Table of maximum shift of a host atom and defect formation energy for lithium interstitials

This table gives maximum shift of a host atom and defect formation energy for 15 lithium interstitials. The values are not measured. They were calculated with PBEsol, using the unnamed code.

| crystal | crystal structure | defect | max. shift of a host atom (Å) | defect formation energy (eV) |
|---|---|---|---|---|
| ScAl2BiO6 | R3 | Li interstitial, cell of 41 atoms | 1.15 | 1.9 |
| ZrO2 | P4_2/nmc | Li interstitial, cell of 25 atoms | 0.25 | 1.7 |
| Ba2LaTaO6 | R-3 | Li interstitial, cell of 31 atoms | 0.55 | 1.7 |
| ZrHfGe2O8 | I-4 | Li interstitial, cell of 25 atoms | 0.18 | 1.3 |
| Li | bcc | Li interstitial, cell of 55 atoms | 0.99 | 0.6 |
| AlGaIn2O6 | P-6m2 | Li interstitial, cell of 31 atoms | 0.15 | 0.4 |
| Y2Ti2O7 | Fd-3m | Li interstitial, cell of 45 atoms | 0.24 | 0.2 |
| GaCuSiSe4 | I-4 | Li interstitial, cell of 36 atoms | 0.20 | -0.2 |
| GaIn3N4 | R3m | Li interstitial, cell of 33 atoms | 0.11 | -0.2 |
| GeSn4Te5 | R-3m | Li interstitial, cell of 31 atoms | 0.23 | -0.3 |
| LiLa2FeO6 | R-3 | Li interstitial, cell of 41 atoms | 0.46 | -0.3 |
| BaLiAgGeSe4 | I-4 | Li interstitial, cell of 33 atoms | 1.99 | -0.4 |
| LaGaSe2O | Pca2_1 | Li interstitial, cell of 41 atoms | 0.41 | -0.5 |
| Ge2N2O | Cmc2_1 | Li interstitial, cell of 31 atoms | 0.27 | -0.6 |
| CoF2 | P4_2/mnm | Li interstitial, −1.6% biaxial strain in the (001) plane, cell of 25 atoms | 0.15 | -1.4 |

The highest defect formation energy in the table belongs to the Li interstitial in ScAl2BiO6 (1.9 eV), and the lowest to the Li interstitial in CoF2 (-1.4 eV). For these crystals, the maximum shift of a host atom and the defect formation energy are not related in any obvious way. Each defect is neutral, and its energy is counted relative to the pure elements, which supply or take up the exchanged atoms.